## Computed volume per atom and density across crystals of four elements

For 11 crystals of four elements, the volume per atom and density were calculated with MACE-MPA-0 using MACE 0.3.16, and the results are given below. Mean atomic masses are taken from the formulas, while all other values are calculated. Calculations like these do not tell whether every listed crystal can be made. Some have never been made and exist only on paper.

```
crystal     structure  volume per atom (Å³)  mean atomic mass (u)  density (g/cm³)
AlGa2InS6          Cm                  20.7                    47             3.80
Ga2InBP4         P3m1                  20.0                    49             4.03
AlInSO2            P1                  16.6                    41             4.11
La2Sc2SiSn       I4mm                  27.2                    86             5.23
AlGa7Sb2N6         Pm                  15.6                    53             5.59
InAuTeS           R3m                  31.4                   118             6.24
GaIn5As2N4         Cm                  18.8                    71             6.26
ReMo3Sb2S4         Pm                  19.0                    85             7.38
Hf2TiVSi4        Pmmm                  15.5                    71             7.60
BaHf2PbO6        I4mm                  14.8                    80             8.97
TiAlCoPt         Pmmm                  13.9                    82             9.86
```

As a tendency, volume per atom and density move in opposite directions across these crystals. The tendency does not hold for InAuTeS and Ga2InBP4. With 31.4 Å³ against 20.0 Å³, InAuTeS leads in volume per atom, while its density of 6.24 g/cm³ is higher than the 4.03 g/cm³ of Ga2InBP4.

Density is mean atomic mass divided by volume per atom. For InAuTeS the mean atomic mass is 118 u, for Ga2InBP4 it is 49 u. This larger mass more than offsets the larger volume per atom of InAuTeS, which makes InAuTeS the denser crystal. Another counterexample is found in ReMo3Sb2S4 and AlGa7Sb2N6. With 19.0 Å³, ReMo3Sb2S4 has a larger volume per atom than AlGa7Sb2N6 with 15.6 Å³, while its density (7.38 g/cm³) is higher than that of AlGa7Sb2N6 (5.59 g/cm³). The higher density of ReMo3Sb2S4 compared with AlGa7Sb2N6 comes from its mean atomic mass, 85 u against 53 u. Its volume per atom is larger, but in the ratio of mean atomic mass to volume per atom the mass difference dominates. The volume per atom ranges from 13.9 Å³ for TiAlCoPt to 31.4 Å³ for InAuTeS.